**Computed change in volume per atom and distance to the site's neighbours for a set of nitrogen-doped crystals**

Listed: change in volume per atom and distance to the site's neighbours of 11 nitrogen-doped crystals. All values were calculated with MACE-MPA-0+D3(BJ) in MACE.

| crystal | crystal structure | defect | change in volume (%) | mean distance to neighbours (Å) |
|---|---|---|---|---|
| SiC | R3m | N-doped, cell of 40 atoms | -0.4 | 1.9356 |
| C | P6_3/mmc | N-doped, cell of 72 atoms | -0.1 | 1.5818 |
| Mg2VO3 | Immm | N-doped, cell of 36 atoms | -0.3 | 2.0879 |
| LiC | Immm | N-doped, cell of 32 atoms | -0.1 | 1.1973 |
| ZnS | zinc blende | N-doped, cell of 32 atoms | -3.3 | 1.9507 |
| Rb2MoO4 | C2/m | N-doped, cell of 28 atoms | 0.2 | 1.7726 |
| Si4SnC5 | R3m | N-doped, cell of 30 atoms | -0.4 | 1.9567 |
| TiC | zinc blende | N-doped, cell of 32 atoms | -0.4 | 1.9990 |
| ZnIn4CdO8 | F-43m | N-doped, cell of 28 atoms | 0.6 | 2.1342 |
| WMoSeS3 | P3m1 | N-doped, cell of 24 atoms | -1.7 | 2.0257 |
| SiO2 | P3_221 | N-doped, cell of 27 atoms | 0.2 | 1.6492 |

Sorting by the change in volume per atom gives no clear ordering of the distance to the site's neighbours. A mean change in volume per atom of 0.2 % is found for the 4 crystals that contain oxygen, against -0.9 % for the rest. Of all entries, the change in volume per atom is largest for N-doped ZnIn4CdO8, at 0.6 %, and smallest for N-doped ZnS, at -3.3 %.